A comparison of band gap and lattice parameter a across crystals of space group P6_3mc that contain sulfur

Calculations with vdW-DF-C09 in SIESTA provide the band gap and lattice parameter a of 6 crystals of space group P6_3mc that contain sulfur, which are set out in the table below. The column of mean atomic masses stands apart from the rest, as these values follow from the formula rather than from the calculations.

```
crystal  mean atomic mass (u)  band gap (eV)  a (Å)
MoSeS                      69          0.681   3.22
TaSeS                      97          0.000   3.37
GaS                        51          1.474   3.60
ZnS                        49          2.284   3.82
CdS                        72          1.190   4.14
HgS                       116          0.000   4.19
```

- Each step down the group in the series ZnS 2.284 eV, CdS 1.190 eV, HgS 0.000 eV brings a decrease in the band gap.
- As a rough tendency, rather than a strict rule, the mean atomic mass is lower for those crystals whose band gap is larger.
- CdS runs against this tendency: its band gap of 1.190 eV is larger than that of MoSeS (0.681 eV), yet its mean atomic mass, 72 u, is higher than the 69 u found for MoSeS.